What follows is a table of 10 crystals of four elements, each given with its effective electron mass, effective hole mass and minimum direct gap. None of these figures was measured: they come from calculations with LDA, carried out in VASP. The atomic positions and cell shapes come from a prior relaxation at the rev-vdW-DF2 level.

```
crystal	structure	electron mass (mₑ)	hole mass (mₑ)	minimum direct gap (eV)
Ge2SbSe2I3	Cmcm	0.3	1.483	0.82
AlB3PN3	Imm2	0.5	0.540	2.07
Ge4Te2SeS	P2_1/m	0.2	0.141	0.50
W3MoTeSe7	P3m1	0.5	1.449	1.01
GeBiSbTe4	P2_1/m	0.1	0.064	0.32
ScGe2SbS5	P3m1	0.7	0.513	0.80
Ge2Bi3SbTe8	Pm	0.1	0.076	0.38
AlB3SbN3	Imm2	0.6	0.499	1.67
AlB3AsN3	Imm2	0.6	0.529	2.00
GeSnBi4Te8	C2/m	0.1	0.083	0.34
```

Read row by row, the table suggests that the minimum direct gap mostly follows the effective electron mass upward. The tendency does not hold everywhere. For ScGe2SbS5, the effective electron mass is 0.7 mₑ, above the 0.5 mₑ of AlB3PN3, but the minimum direct gap of ScGe2SbS5, 0.80 eV, is smaller than that of AlB3PN3, 2.07 eV. For the 3 members of the table that contain bismuth, the mean effective electron mass comes to 0.1 mₑ. The other crystals reach a mean of 0.5 mₑ.